## Crystals that contain zinc: band gap and mean nearest-neighbour distance

Values of band gap and mean nearest-neighbour distance were computed with revPBE in VASP for 9 crystals that contain zinc. They are listed below.

| crystal | band gap (eV) | mean nearest-neighbour distance (Å) |
|---|---|---|
| HfZn2 (cubic Laves) | 0.0 | 2.77 |
| Zn2PbSe2S (P-3m1) | 0.0 | 2.75 |
| KZnP (P6_3/mmc) | 0.8 | 2.78 |
| TaZn2 (cubic Laves) | 0.0 | 2.67 |
| Zn5HgS6 (P3m1) | 0.9 | 2.39 |
| Zn5SnS6 (P3m1) | 0.6 | 2.41 |
| Zn5PbS6 (P3m1) | 0.8 | 2.42 |
| Zn5CdS6 (P3m1) | 1.6 | 2.39 |
| MgZn5S6 (P3m1) | 2.1 | 2.39 |

For the 6 crystals that contain sulfur, the mean band gap is 1.0 eV. The rest have a mean of 0.3 eV. The mean nearest-neighbour distance and the band gap tend to change in opposite directions: crystals with a larger mean nearest-neighbour distance mostly have a smaller band gap. KZnP has a larger mean nearest-neighbour distance than TaZn2 (2.78 Å against 2.67 Å), but its band gap is larger (0.8 eV against 0.0 eV).